For a first look at crystals that contain titanium, the table shows the Young's modulus and transverse speed of sound of 17 of them, as calculated with PET-OMat-S in UPET.

| crystal | structure | Young's modulus (GPa) | transverse speed of sound (km/s) |
|---|---|---|---|
| TiPdTe4 | P-3m1 | 31.79 | 1.32 |
| TiMo3 | P4/mmm | 137.62 | 2.36 |
| ZrTiIrMo | F-43m | 197.98 | 2.65 |
| Zr2TiPtSi4 | Pm | 139.70 | 2.76 |
| TiTaPb2O6 | P4/mmm | 198.58 | 2.86 |
| TiGeO4 | F-43m | 60.33 | 3.13 |
| Ti5Co | R-3m | 144.72 | 3.29 |
| ZrHfTiAlN | Pmma | 210.32 | 3.39 |
| Ti2V2Si3Sn | Pm | 162.35 | 3.41 |
| HfTiNb2N4 | P2/m | 305.09 | 3.61 |
| TiNb3N4 | R-3m | 261.94 | 3.62 |
| Zr2Hf2TiN5 | Immm | 339.84 | 3.76 |
| TiTa2Nb2WN6 | P-6 | 395.02 | 3.85 |
| HfTi2N3 | C2/c | 347.39 | 4.03 |
| HfTiV2O8 | P1 | 246.53 | 4.11 |
| ZrTi2TaSi8 | C222 | 246.77 | 4.32 |
| Zr2Ti3N5 | Immm | 355.09 | 4.77 |

The Young's modulus runs from 31.79 GPa for TiPdTe4 up to 395.02 GPa for TiTa2Nb2WN6. There is a tendency here: a higher Young's modulus usually goes along with a higher transverse speed of sound. Here is one case that does not fit: the Young's modulus is 197.98 GPa for ZrTiIrMo and 60.33 GPa for TiGeO4, while the transverse speed of sound is 2.65 km/s for ZrTiIrMo and 3.13 km/s for TiGeO4, so ZrTiIrMo has the lower transverse speed of sound of the two. Here is one more case that breaks the pattern. The Young's modulus is higher for HfTiNb2N4 (305.09 GPa) than for HfTiV2O8 (246.53 GPa), yet the transverse speed of sound of HfTiNb2N4, 3.61 km/s, is lower than the 4.11 km/s found for HfTiV2O8. On average, the Young's modulus is 316.38 GPa for the 7 crystals that contain nitrogen and 156.64 GPa for the remaining ones.

A word of caution: whether all of these crystals can be made is not something these calculations can show. Some of them are only on paper.